# Surface energy, ionisation energy and minimum direct gap of films with (110) faces

The surface energy, ionisation energy and minimum direct gap of 9 films with (110) faces follow. They were calculated with GPAW, using PBE.

| crystal | crystal structure | film | surface energy (J/m²) | ionisation energy (eV) | minimum direct gap (eV) |
|---|---|---|---|---|---|
| Li2S(110) | antifluorite | 4.0 Å | 0.46 | 5.21 | 3.5 |
| Mg2SO(110) | P4/mmm | 9.7 Å | 0.08 | 5.71 | 3.1 |
| HfSnO4(110) | I4_1md | 9.7 Å | 1.18 | 7.84 | 2.3 |
| CaSe(110) | rock salt | 10.5 Å | 0.79 | 4.30 | 1.7 |
| InAlN2(110) | I-42d | 6.7 Å | 1.70 | 5.22 | 1.2 |
| AlB2P3(110) | Cmc2_1 | 5.2 Å | 1.17 | 5.35 | 1.2 |
| YScInN3(110) | I4mm | 7.1 Å | 0.85 | 3.72 | 0.8 |
| PbSe(110) | rock salt | 15.4 Å | 0.37 | 4.49 | 0.2 |
| HfReTe2S2(110) | Imm2 | 10.5 Å | 0.33 | 4.61 | 0.2 |

InAlN2(110) has the highest surface energy in the table, 1.70 J/m². Mg2SO(110) has the lowest surface energy, 0.08 J/m². Sorting by surface energy gives no clear order in the ionisation energy. Of the crystals listed, 3 contain sulfur. Mean surface energy: 0.29 J/m². Mean for the remainder: 1.01 J/m².